### Calculated maximum shift of a host atom and maximum gap near the Fermi level of point defects in crystals that contain mercury

The maximum shift of a host atom and maximum gap near the Fermi level of 19 point defects in crystals that contain mercury were calculated with PBEsol in Quantum ESPRESSO 7.5 and are listed below.

| crystal | crystal structure | defect | max. shift of a host atom (Å) | max. gap near the Fermi level (eV) |
|---|---|---|---|---|
| Zn2HgTe2Se | I-4m2 | Te vacancy, cell of 29 atoms | 1.0 | 0.57 |
| Zn4HgSe2S3 | R3m | Se-on-S antisite (site 3 of 3), cell of 30 atoms | 0.1 | 0.21 |
| TiHg4GeSe8 | C2 | Hg vacancy (site 2 of 3), cell of 27 atoms | 1.4 | 0.59 |
| CsHgF3 | P4/mmm | Cs vacancy, −1.2% biaxial strain in the (001) plane, cell of 29 atoms | 0.2 | 0.54 |
| CdHg3Te4 | P-43m | Te vacancy, cell of 31 atoms | 0.9 | 0.34 |
| Cd2HgTe3 | I-4m2 | Te vacancy (next to 2 Cd and 2 Hg), cell of 29 atoms | 1.0 | 0.52 |
| CdHg2Te3 | P3m1 | Te vacancy (next to 1 Cd and 3 Hg), cell of 23 atoms | 3.9 | 0.30 |
| ZnHgS2 | P6_3mc | S vacancy (next to 1 Hg and 3 Zn), cell of 31 atoms | 1.5 | 0.63 |
| Cd3HgSeS3 | P3m1 | Hg vacancy, cell of 31 atoms | 0.3 | 0.63 |
| HgSe | zinc blende | Se vacancy, cell of 31 atoms | 0.8 | 0.24 |
| CdHg3Se4 | P-42m | Cd interstitial, −0.5% biaxial strain in the (001) plane, cell of 33 atoms | 3.0 | 0.31 |
| CdHgS2 | P-4m2 | Hg-on-S antisite, cell of 32 atoms | 0.4 | 0.62 |
| Cd5HgS6 | P3m1 | Hg-on-Cd antisite (site 3 of 5), cell of 36 atoms | 0.0 | 0.49 |
| Hg2SeS | P-4m2 | Se vacancy, cell of 31 atoms | 0.8 | 0.37 |
| Al3InHg2Se8 | C2 | Se vacancy (site 1 of 4), cell of 27 atoms | 1.5 | 1.30 |
| HgPbS2 | R3m | Hg vacancy, cell of 27 atoms | 1.0 | 1.09 |
| MgCdHgTe3 | Imm2 | Hg vacancy, cell of 29 atoms | 0.4 | 0.76 |
| Cd2HgS3 | I-4m2 | S-on-Hg antisite, +1% biaxial strain in the (001) plane, cell of 30 atoms | 0.3 | 0.57 |
| Cd3Hg2Te3Se2 | R3m | Se vacancy (next to 1 Cd and 3 Hg), cell of 29 atoms | 1.4 | 0.37 |

Maximum shift of a host atom: maximum 3.9 Å (the Te vacancy in CdHg2Te3), minimum 0.0 Å (the Hg-on-Cd antisite in Cd5HgS6). Maximum shift of a host atom and maximum gap near the Fermi level appear unrelated in these data.